# Results for silver-doped crystals: distance to the site's neighbours, substitution energy and density of states near the Fermi level

The table lists the distance to the site's neighbours, substitution energy and density of states near the Fermi level of 18 silver-doped crystals, which I calculated with PBEsol in Quantum ESPRESSO.

| crystal | crystal structure | defect | mean distance to neighbours (Å) | substitution energy (eV) | DOS within 0.4 eV of the Fermi level (states/eV per atom) |
|---|---|---|---|---|---|
| Li | bcc | Ag-doped, cell of 54 atoms | 2.80 | -0.423 | 0.48 |
| W | bcc | Ag-doped, cell of 32 atoms | 2.77 | 2.412 | 0.48 |
| Zr3Au | Pm-3n | Ag-doped, cell of 32 atoms | 3.06 | 1.340 | 0.97 |
| Al8CdCu3 | Cmmm | Ag-doped, cell of 24 atoms | 2.60 | 0.412 | 0.27 |
| Ta2W2Mo | R3m | Ag-doped, cell of 35 atoms | 2.79 | 2.515 | 0.58 |
| Pt | fcc | Ag-doped, cell of 27 atoms | 2.77 | 0.175 | 1.44 |
| AuPt3 | Cmmm | Ag-doped, cell of 32 atoms | 2.79 | -0.190 | 1.13 |
| IrRu | R-3m | Ag-doped, cell of 32 atoms | 2.74 | 1.422 | 0.94 |
| AlCu | P4/mmm | Ag-doped, +1.5% biaxial strain in the (001) plane, cell of 32 atoms | 2.80 | 0.544 | 0.31 |
| Ti3In | P6_3/mmc | Ag-doped, cell of 24 atoms | 2.90 | 1.157 | 1.25 |
| BaLaCuBO5 | P4bm | Ag-doped, cell of 36 atoms | 2.09 | 1.257 | 0.09 |
| HfTiC | Cmmm | Ag-doped, cell of 24 atoms | 2.23 | 2.758 | 0.59 |
| Ti3Au | Pm-3n | Ag-doped, cell of 32 atoms | 2.83 | 1.489 | 1.10 |
| Ta3Ru | P4/mmm | Ag-doped, cell of 32 atoms | 2.79 | 2.314 | 0.62 |
| CaHg | CsCl type | Ag-doped, cell of 32 atoms | 3.20 | 0.683 | 0.59 |
| Al2Cu | antifluorite | Ag-doped, cell of 24 atoms | 2.58 | 0.530 | 0.27 |
| TiNbInC | P-6m2 | Ag-doped, cell of 32 atoms | 3.06 | 0.909 | 0.43 |
| VMn | CsCl type | Ag-doped, cell of 32 atoms | 2.57 | 3.140 | 0.65 |

Knowing the distance to the site's neighbours of a crystal here says little about its substitution energy. Defect energies here are for neutral defects, with atoms exchanged with the pure elements.